The band gap and lattice parameter a of 8 crystals of space group P4/mmm that contain iodine are given in the table below. None of these values is measured: each was calculated with PBE+D3(BJ) in VASP.

| crystal | band gap (eV) | a (Å) |
|---|---|---|
| Na3HI2 | 3.72 | 4.273 |
| K3HI2 | 3.53 | 4.754 |
| Rb3HI2 | 3.22 | 4.980 |
| CoI2 | 0.00 | 5.162 |
| CuI2 | 0.00 | 5.187 |
| Cs3HI2 | 3.01 | 5.247 |
| MnI2 | 0.00 | 5.455 |
| CsPbI2Cl | 1.39 | 6.339 |

The lattice parameter a is largest for CsPbI2Cl, at 6.339 Å, and smallest for Na3HI2, at 4.273 Å. Broadly speaking, the lattice parameter a falls as the band gap rises, though there are some exceptions. Cs3HI2 and CoI2 are a case where the tendency fails, since Cs3HI2 has the larger band gap (3.01 eV compared with 0.00 eV) but a lattice parameter a that is larger (5.247 Å compared with 5.162 Å). Averaged over the 4 crystals that contain hydrogen, the lattice parameter a is 4.813 Å, compared with 5.536 Å for the rest.